**Lattice parameter a and formation energy across crystals of space group I4mm that contain oxygen**

The table below lists lattice parameter a and formation energy for 14 crystals of space group I4mm that contain oxygen. All values were calculated with SevenNet-l3i5+D3(BJ) in SevenNet 0.13.0.

| crystal | a (Å) | formation energy (eV/atom) |
|---|---|---|
| Sr3HfTiO7 | 4.0306 | −3.26 |
| LaMgScO4 | 3.8153 | −3.06 |
| La3YI4O4 | 5.7705 | −2.98 |
| LaY3I4O4 | 5.6218 | −2.93 |
| LaScZnO4 | 3.8299 | −2.64 |
| LaScCdO4 | 4.1734 | −2.28 |
| MgSnO2 | 3.8471 | −1.85 |
| Sr2Ca2BiSbO | 4.7703 | −1.67 |
| MgSn2PbO4 | 5.5209 | −1.53 |
| Sn3PbO4 | 5.4706 | −1.33 |
| Bi3SbBr4O4 | 5.4970 | −1.30 |
| ZnSn3O4 | 5.4798 | −1.27 |
| ZnSnO2 | 3.8514 | −1.26 |
| BiSb3Br4O4 | 5.4029 | −1.24 |

In this set, the formation energy doesn't follow the lattice parameter a in any clear direction. 5 crystals in the table contain lanthanum. Their mean formation energy is −2.78 eV/atom, against −1.63 eV/atom for the others. LaMgScO4 has a lattice parameter a of 3.8153 Å and MgSnO2 one of 3.8471 Å, nearly the same. The formation energy is −3.06 eV/atom for LaMgScO4 but −1.85 eV/atom for MgSnO2.